## Calculated mean nearest-neighbour distance and minimum direct gap for films with (11-20) faces

The following table gives the mean nearest-neighbour distance and minimum direct gap of 11 films with (11-20) faces. The values are results of PBE calculations carried out in VASP 6.6.1.

```
crystal            crystal structure                   film  mean nearest-neighbour distance (Å)  minimum direct gap (eV)
HgZnTe2(11-20)                   R3m                  6.8 Å                                2.689                    1.029
CdZnS2(11-20)                   P3m1                  8.0 Å                                2.361                    2.109
Cd2Si2As3P(11-20)                  –  8 Å, P at the surface                                2.375                    0.555
ScAlO3(11-20)                    R-3                 10.2 Å                                1.907                    3.539
PbSb2O6(11-20)                 P-31m                  8.1 Å                                2.020                    2.251
Al2InSb3(11-20)                 P3m1                  6.7 Å                                2.718                    0.423
Mg2PCl(11-20)                   P3m1                  9.9 Å                                2.491                    1.500
Al3SbAsP(11-20)                 P3m1                  8.2 Å                                2.445                    1.171
LiAlO2(11-20)                   R-3m                  5.6 Å                                1.853                    3.503
TlSbTe2(11-20)                  R-3m                  4.5 Å                                2.953                    1.267
Ga2InSbAs2(11-20)               P3m1                  4.3 Å                                2.519                    1.538
```

Of the crystals in the table, ScAlO3(11-20) has the largest minimum direct gap, at 3.539 eV, and Al2InSb3(11-20) the smallest, at 0.423 eV. Sorting the table by mean nearest-neighbour distance shows the minimum direct gap decreasing for the most part. TlSbTe2(11-20) and Cd2Si2As3P(11-20) do not fit the pattern. With 2.953 Å, TlSbTe2(11-20) has a larger mean nearest-neighbour distance than Cd2Si2As3P(11-20) with 2.375 Å, yet the minimum direct gap of TlSbTe2(11-20) (1.267 eV) is larger than that of Cd2Si2As3P(11-20) (0.555 eV). CdZnS2(11-20) and Cd2Si2As3P(11-20) are close in mean nearest-neighbour distance, at 2.361 Å and 2.375 Å, yet distinctly apart in minimum direct gap, at 2.109 eV and 0.555 eV.